### Point defects in crystals that contain gallium and their defect formation energy and gap between filled and empty levels

For 9 point defects in crystals that contain gallium we ran PBE calculations in Quantum ESPRESSO. The table shows the resulting defect formation energy and gap between filled and empty levels.

| crystal | crystal structure | defect | defect formation energy (eV) | gap between filled and empty levels (eV) |
|---|---|---|---|---|
| Al5GaN6 | Cm | Ga interstitial, cell of 37 atoms | 9.59 | 0.000 |
| Sc2AlGaN4 | R3m | N vacancy (next to 3 Al and 3 Ga), cell of 31 atoms | 2.26 | 0.000 |
| AlGa2As3 | P3m1 | Al-on-Ga antisite (site 2 of 2), cell of 24 atoms | −0.28 | 0.649 |
| AlGa2P3 | C2/m | P vacancy (next to 3 Ga and 1 P), cell of 23 atoms | 2.23 | 0.000 |
| GaInSb2 | P-4m2 | Ga vacancy, cell of 31 atoms | 2.19 | 0.000 |
| AlGaPN | P3m1 | Cu interstitial, cell of 37 atoms | 1.81 | 0.000 |
| AlGaIn3N5 | R3m | N vacancy (site 3 of 5), cell of 29 atoms | 3.64 | 0.000 |
| Al7GaAs4P4 | Pmm2 | P vacancy (next to 3 Al and 1 Ga), cell of 31 atoms | 4.04 | 0.000 |
| GaAlN2 | P3m1 | Al-on-Ga antisite (site 1 of 2), cell of 32 atoms | −1.87 | 2.736 |

If you compare pairs of crystals, the one with the higher defect formation energy mostly has the smaller gap between filled and empty levels. Among these crystals, the Ga interstitial in Al5GaN6 has the highest defect formation energy (9.59 eV) and the Al-on-Ga antisite in GaAlN2 the lowest (−1.87 eV).

The defects are neutral, and their energies are for atoms exchanged with the pure elements.